Computed mean nearest-neighbour distance and lattice parameter c of crystals with the hcp structure

The table lists the mean nearest-neighbour distance and lattice parameter c of 12 crystals with the hcp structure, which we calculate with PBEsol in Quantum ESPRESSO 7.5.

| crystal | mean nearest-neighbour distance (Å) | c (Å) |
|---|---|---|
| Cu | 2.5060 | 4.15 |
| Rh | 2.6661 | 4.33 |
| Cr | 2.4583 | 4.39 |
| V | 2.5753 | 4.63 |
| Mo | 2.7283 | 4.83 |
| W | 2.7515 | 4.89 |
| Ge | 2.9127 | 5.00 |
| Nb | 2.8325 | 5.18 |
| In | 3.3036 | 5.42 |
| Y | 3.4721 | 5.56 |
| Bi | 3.4704 | 5.76 |
| Ca | 3.8450 | 6.36 |

Ca has the largest mean nearest-neighbour distance in the table (3.8450 Å), and Cr has the smallest mean nearest-neighbour distance (2.4583 Å). In most cases a larger mean nearest-neighbour distance comes with a larger lattice parameter c. A case that does not fit is the comparison of Cu (mean nearest-neighbour distance 2.5060 Å, lattice parameter c 4.15 Å) with Cr (mean nearest-neighbour distance 2.4583 Å, lattice parameter c 4.39 Å), where the larger mean nearest-neighbour distance is accompanied by a smaller lattice parameter c.